# Point defects in crystals that contain tantalum: change in volume per atom and maximum atomic spin moment

For 11 point defects in crystals that contain tantalum, I calculated the change in volume per atom and maximum atomic spin moment with PBE in the unnamed plane-wave code. The results are in the table below.

| crystal | crystal structure | defect | change in volume (%) | max. spin moment of an atom (μB) |
|---|---|---|---|---|
| TaAlRu2 | P4/mmm | Mo-doped, cell of 32 atoms | −0.56 | 0.436 |
| ScTa2V | Pmm2 | Nb-doped, cell of 32 atoms | −0.53 | 1.704 |
| TaRe | Cmmm | Mn-doped, cell of 32 atoms | −0.42 | 2.211 |
| Ta4Co2N | Fd-3m | Mn-doped, cell of 28 atoms | 0.06 | 0.777 |
| TiTaO4 | I4_1md | Mn-doped, cell of 36 atoms | 0.44 | 3.934 |
| Ta2O5 | Cmmm | 5% N | 0.58 | 0.515 |
| TaFe2 | P6_3/mmc | Sn-doped, cell of 36 atoms | 0.75 | 1.502 |
| TaCo2 | cubic Laves | Zn-doped, cell of 24 atoms | 0.88 | 0.204 |
| TaNbAl2N4O2 | P1 | 12.5% C | 1.90 | 0.392 |
| YScTa2O8 | P2 | 12.5% F | 2.55 | 0.141 |
| LiTaO3 | R3c | Hg-doped, cell of 70 atoms | 2.65 | 0.198 |

The change in volume per atom is largest for Hg-doped LiTaO3 and smallest for Mo-doped TaAlRu2, at 2.65 % and −0.56 %. The maximum atomic spin moment and the change in volume per atom tend to move in opposite directions: crystals with a larger maximum atomic spin moment mostly show a smaller change in volume per atom. An exception can be seen in Mn-doped TiTaO4, whose maximum atomic spin moment (3.934 μB) is larger than that of Mo-doped TaAlRu2 (0.436 μB), while its change in volume per atom (0.44 %) is larger than that of Mo-doped TaAlRu2 (−0.56 %). Of the crystals in the table, 5 contain oxygen. Their mean change in volume per atom is 1.62 %, while that of the others is 0.03 %.